Computed mean nearest-neighbour distance, elastic constant C44 and Young's modulus of crystals that contain gold

The table lists mean nearest-neighbour distance, elastic constant C44 and Young's modulus for 14 crystals that contain gold. All values were calculated with CHGNet 0.3.0 in the chgnet package.

| crystal | structure | mean nearest-neighbour distance (Å) | C44 (GPa) | Young's modulus (GPa) |
|---|---|---|---|---|
| YAu | CsCl type | 3.1284 | 6.26 | 22 |
| ZrAu2 | I4/mmm | 2.9121 | 2.91 | 28 |
| TaAu | P4/mmm | 2.9168 | 42.67 | 64 |
| CuAu | P4/mmm | 2.7106 | 22.91 | 47 |
| Au3Pd | Cu3Au type | 2.9074 | 21.66 | 40 |
| AuPt | P4/mmm | 2.7971 | 33.30 | 76 |
| Cs2AuPtF6 | Fm-3m | 2.3337 | 5.01 | 6 |
| Au3Pd | P-6m2 | 2.8572 | 5.49 | 21 |
| Ga2Au | antifluorite | 2.6890 | 4.56 | 11 |
| ZnAu | CsCl type | 2.7663 | 9.58 | 10 |
| Al2Au | antifluorite | 2.6221 | 4.30 | 14 |
| Ag3Au | Cu3Au type | 2.9412 | 22.74 | 49 |
| MnAu | CsCl type | 2.7908 | 29.23 | 43 |
| Be5Au | F-43m | 2.2839 | 33.79 | 92 |

At 92 GPa, Be5Au has the highest Young's modulus in the table. At the other end stands Cs2AuPtF6, with 6 GPa. Crystals with a higher Young's modulus mostly have a higher elastic constant C44 as well. The rule has exceptions. The tendency fails for ZrAu2 and ZnAu. The Young's modulus is 28 GPa for ZrAu2 and 10 GPa for ZnAu. The elastic constant C44 is 2.91 GPa for ZrAu2 and 9.58 GPa for ZnAu, so that of ZrAu2 is lower.